## Crystals that contain cadmium: calculated transverse speed of sound, elastic constant C13 and mean nearest-neighbour distance

Listed below are 11 crystals that contain cadmium together with their transverse speed of sound, elastic constant C13 and mean nearest-neighbour distance, as calculated with LDA in SIESTA 5.4.2. A word of caution is in order. Such calculations do not establish that all of these crystals can be made, and some exist only on paper.

```
crystal	structure	transverse speed of sound (km/s)	C13 (GPa)	mean nearest-neighbour distance (Å)
Cd2HgF6	P-3m1	2.07	116.6	2.2956
InCdAsTe	R3m	1.84	37.2	2.6322
ZnCd2Se3	P3m1	1.67	50.9	2.5039
Cd2TeSe	R3m	1.56	39.1	2.6558
CdSe	NiAs type	1.59	61.5	2.8151
CsCd4P3	R-3m	2.13	33.9	2.6731
ZnCdSn2O4	P4/mmm	2.36	99.0	2.3638
CdSnO3	R32	2.64	117.1	2.1105
AlCd2AgSe4	I-42m	1.69	56.9	2.4757
Mg2ZnCdO4	P4/mmm	3.97	114.8	2.1744
CdCoO2	P-4m2	1.34	130.1	1.9795
```

There is a general tendency for the elastic constant C13 to be lower where the mean nearest-neighbour distance is larger. One exception is CdSe: its mean nearest-neighbour distance of 2.8151 Å is larger than that of InCdAsTe (2.6322 Å), but its elastic constant C13, 61.5 GPa, is higher than the 37.2 GPa of InCdAsTe. Of the crystals in the table, CdSe has the largest mean nearest-neighbour distance, at 2.8151 Å, and CdCoO2 the smallest, at 1.9795 Å.